## Table of calculated density of states near the Fermi level and defect formation energy for point defects in crystals that contain silicon

The table below lists the density of states near the Fermi level and defect formation energy of 7 point defects in crystals that contain silicon, calculated with PBE in GPAW 26.7.0.

```
crystal	crystal structure	defect	DOS within 0.4 eV of the Fermi level (states/eV per atom)	defect formation energy (eV)
SiGe4C	P3m1	Si-on-C antisite, cell of 24 atoms	0.1	-1.949
ZrTa3Si2	Pmc2_1	Zr-on-Ta antisite (next to 4 Si, 7 Ta and 4 Zr), cell of 24 atoms	0.6	-0.307
WSiC2	P6_3mc	C vacancy (next to 1 Si and 3 W), cell of 31 atoms	0.4	-0.027
Si8GeC3	Cm	Ge-on-C antisite (site 1 of 3), cell of 36 atoms	0.1	0.113
Si2GeC	P6_3mc	Ge-on-Si antisite (4-fold site), cell of 32 atoms	0.2	0.552
W3Si5Ge	Cm	O interstitial, cell of 28 atoms	0.2	1.335
MoSiGe	Pmn2_1	Ge vacancy (10-fold site), cell of 23 atoms	0.4	3.252
```

The defect formation energy ranges from −1.949 eV for the Si-on-C antisite in SiGe4C to 3.252 eV for the Ge vacancy in MoSiGe. In this table, the defect formation energy shows no clear dependence on the density of states near the Fermi level. For the 4 crystals that contain carbon, the defect formation energy averages −0.328 eV. The corresponding figure for the other crystals is 1.427 eV.